## A comparison of elastic constant C11, Young's modulus, formation energy and longitudinal speed of sound across crystals that contain palladium

The table below lists the elastic constant C11, Young's modulus, formation energy and longitudinal speed of sound of 10 crystals that contain palladium, as calculated with MACE-MPA-0 in MACE.

```
crystal         structure  C11 (GPa)  Young's modulus (GPa)  formation energy (eV/atom)  longitudinal speed of sound (km/s)
Ni7Pd               Fm-3m      280.6                    240                       0.035                                 6.0
Ni4Pd                R-3m      342.4                    230                       0.068                                 5.8
Pd6Si2Ge            P-62m      222.1                    118                      -0.618                                 4.8
FeCo2Pd2           I4/mmm      205.2                    142                       0.023                                 4.8
Co5Pd3SiGe3          P3m1      249.1                     72                      -0.244                                 4.6
PdSb            NiAs type      134.1                     76                      -0.448                                 3.9
HfPd            CsCl type      163.1                     92                      -0.635                                 3.8
PdGeAs       half-Heusler      109.1                     33                      -0.201                                 3.6
Eu3In4Pd4           I-43m       75.7                     40                      -0.600                                 3.2
AgHg4Pd4           I4/mmm      116.4                     66                      -0.092                                 3.0
```

Crystals with a higher longitudinal speed of sound tend, on the whole, to have a higher elastic constant C11 as well. FeCo2Pd2 departs from this trend. Its longitudinal speed of sound is higher than that of Co5Pd3SiGe3 (4.8 km/s against 4.6 km/s), yet its elastic constant C11 is lower (205.2 GPa against 249.1 GPa).